We calculated the surface energy and work function for 13 films with (100) faces with r2SCAN+D3(BJ) in the unnamed plane-wave code, and the results are listed below.

| crystal | crystal structure | film | surface energy (J/m²) | work function (eV) |
|---|---|---|---|---|
| BaCu2As2(100) | I4/mmm | 8.4 Å | 0.88 | 4.2 |
| SiC(100) | C2/m | 5.0 Å | 2.14 | 4.5 |
| Li2Mg(100) | Cmcm | 4.9 Å | 0.57 | 2.7 |
| Sr2Cu3O5(100) | Cmmm | 7.8 Å | 1.26 | 4.3 |
| IrO2(100) | P4_2/mnm | 9.1 Å | 2.62 | 6.1 |
| ZrAl3(100) | I4/mmm | 10.0 Å | 2.08 | 4.3 |
| Zr2SiGe(100) | Pmn2_1 | 5.7 Å | 1.98 | 3.7 |
| Li2VO2F(100) | C2/m | 8.8 Å | 2.37 | 3.0 |
| InAu3Sb2(100) | I4/mmm | 7.9 Å | 0.92 | 4.7 |
| Sc4InN5(100) | C2/m | 4.6 Å | 3.85 | 3.7 |
| Cu2PS4(100) | I-42m | 13.3 Å | 0.53 | 6.0 |
| Mg3RuC4(100) | Immm | 8.5 Å | 1.61 | 3.6 |
| TiSi2(100) | Fddd | 9.5 Å | 2.60 | 4.0 |

Knowing the work function of a crystal here does not tell you much about its surface energy. The crystals that contain copper, 3 in all, have a mean surface energy of 0.89 J/m², while the other crystals have a mean of 2.07 J/m².